The following table gives calculated values of defect formation energy, maximum shift of a host atom and outward shift of the neighbours for 9 point defects in crystals that contain tantalum. All calculations used PET-MAD-S 1.6 and were run in UPET.

```
crystal    crystal structure                                                   defect  defect formation energy (eV)  max. shift of a host atom (Å)  mean outward shift of neighbours (Å)
TaNbP2                    Pc         Ta-on-P antisite (site 2 of 2), cell of 32 atoms                          5.31                           0.29                                  0.11
TaNbN                     Cm                N vacancy (site 2 of 2), cell of 26 atoms                          3.89                           0.04                                  0.02
HfTaN2                  Amm2                N vacancy (site 1 of 2), cell of 35 atoms                          2.66                           0.04                                 -0.01
Ta2NbC3                P-3m1               C vacancy (next to 6 Ta), cell of 23 atoms                          0.69                           0.04                                  0.02
ZrTaC2                  R-3m                              C vacancy, cell of 27 atoms                          1.22                           0.14                                  0.10
Zr2HfTaS8                  –         S vacancy (site 2 of 4), sheet, cell of 23 atoms                          3.34                           0.45                                  0.39
TaSn2SeS5                  –  Sn-on-S antisite (site 3 of 3), sheet, cell of 36 atoms                          1.91                           1.01                                  0.60
TaNb3C4                Pm-3m                      Nb-on-Ta antisite, cell of 32 atoms                          0.14                           0.02                                  0.02
TaNb2N3                P-6m2      N vacancy (next to 3 Nb and 3 Ta), cell of 23 atoms                          3.62                           0.03                                  0.01
```

At one end of the outward shift of the neighbours range stands the Sn-on-S antisite in TaSn2SeS5 with 0.60 Å. At the other end stands the N vacancy in HfTaN2 with -0.01 Å. Crystals with a larger outward shift of the neighbours tend to have a larger maximum shift of a host atom as well. Compare the Nb-on-Ta antisite in TaNb3C4 and the N vacancy in HfTaN2: the outward shift of the neighbours is 0.02 Å for the Nb-on-Ta antisite in TaNb3C4 and -0.01 Å for the N vacancy in HfTaN2, so the Nb-on-Ta antisite in TaNb3C4 has the larger outward shift of the neighbours. Its maximum shift of a host atom, however, is smaller: 0.02 Å against 0.04 Å. The defect energies are for neutral defects, with atoms exchanged with the pure elements.